This exercise uses calculated data for 11 crystals of space group R3m that contain selenium. The table gives band gaps, obtained with MS2 in GPAW. The crystal structures were relaxed beforehand with PBEsol. One column is not a calculated result. The mean atomic mass follows from the formula of each crystal.

| crystal | mean atomic mass (u) | band gap (eV) |
|---|---|---|
| Zn3BeSeS3 | 47.5 | 2.4 |
| ZnBeTeSe | 70.2 | 1.9 |
| Cd2SeS | 84.0 | 1.0 |
| MgPbSeS | 85.6 | 0.9 |
| CdPbSeS | 107.7 | 0.7 |
| CrAgTeSe | 91.6 | 0.5 |
| ZnCdTeSe | 96.1 | 0.2 |
| ZnHgTeSe | 118.1 | 0.0 |
| ZnPbSeS | 95.9 | 0.0 |
| Hg2SeS | 128.1 | 0.0 |
| CdHgTeSe | 129.9 | 0.0 |

Next we compare the band gap with the mean atomic mass. Crystals with a larger band gap mostly have a lower mean atomic mass. CdPbSeS and ZnPbSeS run against this tendency. Although CdPbSeS has the larger band gap (0.7 eV, compared with 0.0 eV for ZnPbSeS), its mean atomic mass of 107.7 u is higher than the 95.9 u of ZnPbSeS.